**Calculated degree of spin polarisation near the Fermi level, maximum atomic spin moment and density of states near the Fermi level for crystals that contain platinum**

Using PySCF 2.15.1 and the LDA method, we computed the degree of spin polarisation near the Fermi level, maximum atomic spin moment and density of states near the Fermi level for 11 crystals that contain platinum, and the table gathers them in one place. Before these calculations, each structure was relaxed with another method, PBEsol. One column is different in kind: the mean atomic mass is simply worked out from the formula of each crystal.

| crystal | structure | degree of spin polarisation (%) | max. spin moment of an atom (μB) | mean atomic mass (u) | DOS within 0.2 eV of the Fermi level (states/eV per atom) |
|---|---|---|---|---|---|
| Mn3Pt | Cu3Au type | 15.8 | 0.588 | 90 | 1.2 |
| Fe3Pt | Cu3Au type | 48.2 | 2.676 | 91 | 1.1 |
| Fe2NiPt | Pmmm | 45.1 | 2.797 | 91 | 0.6 |
| MnCoNiPt | Pmmm | 16.8 | 3.101 | 92 | 1.3 |
| Ni3Pt | Cu3Au type | 66.0 | 0.676 | 93 | 1.6 |
| MnCoCuPt | Pmmm | 18.6 | 3.507 | 93 | 1.1 |
| FeNiPt | P3m1 | 57.7 | 2.881 | 103 | 0.8 |
| MnFePt2 | Pmmm | 20.6 | 3.674 | 125 | 1.0 |
| FePt | P4/mmm | 36.5 | 2.969 | 125 | 0.7 |
| FeCoPt2 | Pmmm | 59.8 | 3.035 | 126 | 1.0 |
| GdPt3 | Cu3Au type | 2.6 | 6.986 | 186 | 0.7 |

The mean atomic mass and the maximum atomic spin moment are broadly linked, in that crystals with a higher mean atomic mass mostly show a larger maximum atomic spin moment. One exception is FeNiPt. Its mean atomic mass of 103 u is higher than the 92 u of MnCoNiPt, but its maximum atomic spin moment, at 2.881 μB, is smaller than that of MnCoNiPt, at 3.101 μB.

Another case of this kind involves FePt and MnCoCuPt. With a higher mean atomic mass of 125 u against 93 u for MnCoCuPt, FePt might be expected to follow the tendency, yet its maximum atomic spin moment of 2.969 μB is smaller than the 3.507 μB found for MnCoCuPt. The maximum atomic spin moment ranges from 0.588 μB for Mn3Pt up to 6.986 μB for GdPt3.